Below are the minimum direct gap, ionisation energy and electron affinity of 19 films that contain oxygen, each calculated with HSE06@PBE using GPAW. Before these calculations, all structures were relaxed with PBEsol.

| crystal | crystal structure | film | minimum direct gap (eV) | ionisation energy (eV) | electron affinity (eV) |
|---|---|---|---|---|---|
| BaO(110) | rock salt | 7.8 Å | 3.060 | 3.8 | 0.963 |
| Y2O3(11-20) | P-3m1 | 5.5 Å | 3.755 | 5.1 | 1.406 |
| MgSnO2(010) | P2_1/m | 5.3 Å | 2.392 | 5.2 | 2.829 |
| MgZr2O5(001) | Cmcm | 10.4 Å | 5.435 | 6.6 | 1.296 |
| TeO2(010) | P2_12_12_1 | 4.9 Å | 4.511 | 6.7 | 2.216 |
| MgCd2O3(11-20) | P3m1 | 3.4 Å | 3.139 | 6.8 | 3.699 |
| ZrHfO4(110) | I4_1/a | 7.1 Å | 5.641 | 7.0 | 1.433 |
| ZrO2(001) | I4_1/amd | 13.3 Å | 5.261 | 7.1 | 2.039 |
| Y2TeO6(10-11) | R-3 | 14.7 Å | 4.796 | 7.3 | 2.597 |
| MgGeO3(100) | Pnma | 5.1 Å | 3.905 | 7.5 | 3.713 |
| GaInO3(0001) | R-3 | 9.4 Å | 3.483 | 7.7 | 4.183 |
| SiGeO4(100) | C2/m | 13.1 Å | 2.276 | 7.8 | 5.687 |
| SrSb2O6(10-11) | P-31m | 3.5 Å | 3.738 | 7.8 | 4.199 |
| Lu2O3(0001) | P-3m1 | 11.3 Å | 5.911 | 8.0 | 2.178 |
| HfO2(100) | rutile | 9.6 Å | 6.174 | 9.0 | 2.840 |
| GeSnO4(100) | P-42_1m | 9.2 Å | 3.299 | 9.4 | 6.073 |
| SiO2(100) | I4_1/amd | 3.5 Å | 7.170 | 9.5 | 2.518 |
| GeO2(100) | rutile | 6.6 Å | 4.146 | 9.8 | 5.777 |
| SiCO4(110) | C222_1 | 13.3 Å | 5.160 | 10.1 | 4.901 |

GeSnO4(100) has the largest electron affinity here (6.073 eV), while BaO(110) has the smallest (0.963 eV). On the whole, the ionisation energy follows the electron affinity: a larger electron affinity mostly comes with a higher ionisation energy. MgCd2O3(11-20) and Lu2O3(0001) do not fit the tendency. With 3.699 eV against 2.178 eV, MgCd2O3(11-20) has the larger electron affinity, while its ionisation energy of 6.8 eV is lower than the 8.0 eV of Lu2O3(0001).